### Calculated distance to the site's neighbours and change in volume per atom for point defects in crystals that contain oxygen

We ran MACE-MPA-0 calculations in MACE for 16 point defects in crystals that contain oxygen. The table shows the resulting distance to the site's neighbours and change in volume per atom.

<table>
<tr><th>crystal</th><th>crystal structure</th><th>defect</th><th>mean distance to neighbours (Å)</th><th>change in volume (%)</th></tr>
<tr><td>CO2</td><td>Ima2</td><td>12.5% P</td><td>1.8887</td><td>18.09</td></tr>
<tr><td>Na2IrO3</td><td>C2/m</td><td>25% Bi</td><td>2.3034</td><td>5.22</td></tr>
<tr><td>Sr3V2O8</td><td>R-3m</td><td>Ta-doped, cell of 26 atoms</td><td>1.8554</td><td>2.96</td></tr>
<tr><td>MgZnO2</td><td>P3m1</td><td>11.1% Sb, −1% biaxial strain in the (0001) plane</td><td>2.2348</td><td>2.64</td></tr>
<tr><td>ZrO2</td><td>P4_2/nmc</td><td>Cd-doped, cell of 48 atoms</td><td>2.2619</td><td>2.20</td></tr>
<tr><td>SiO2</td><td>C2</td><td>5% Sb</td><td>2.0269</td><td>1.84</td></tr>
<tr><td>Nb2Cu3O8</td><td>P-1</td><td>F-doped, cell of 26 atoms</td><td>2.2807</td><td>1.19</td></tr>
<tr><td>BaTiO3</td><td>Pmm2</td><td>Nb-doped, −3% biaxial strain in the (100) plane, cell of 40 atoms</td><td>2.0091</td><td>0.82</td></tr>
<tr><td>TiO2</td><td>P4_2/mnm</td><td>6.25% Ta, −1% biaxial strain in the (001) plane</td><td>1.9840</td><td>0.70</td></tr>
<tr><td>LaTaO4</td><td>Cmc2_1</td><td>F-doped, cell of 24 atoms</td><td>2.2066</td><td>0.63</td></tr>
<tr><td>RbLuO2</td><td>R-3m</td><td>14.3% Hf</td><td>2.1421</td><td>0.48</td></tr>
<tr><td>GeSnO4</td><td>Cmmm</td><td>N-doped, cell of 24 atoms</td><td>1.9657</td><td>0.37</td></tr>
<tr><td>NbPbO3</td><td>cubic perovskite</td><td>14.3% In</td><td>2.9607</td><td>-0.07</td></tr>
<tr><td>SrFeCO2</td><td>P4/mmm</td><td>Cr-doped, cell of 30 atoms</td><td>1.9597</td><td>-0.09</td></tr>
<tr><td>Bi2TeO2</td><td>I4/mmm</td><td>25% Sb</td><td>2.1588</td><td>-0.85</td></tr>
<tr><td>BaZrO3</td><td>cubic perovskite</td><td>25% Ta</td><td>2.0412</td><td>-2.21</td></tr>
</table>

Of all crystals in the table, CO2 with 12.5% P has the largest change in volume per atom (18.09 %). BaZrO3 with 25% Ta has the smallest change in volume per atom (-2.21 %). Change in volume per atom and distance to the site's neighbours seem unrelated in this set of crystals. Neither follows the other in a clear way.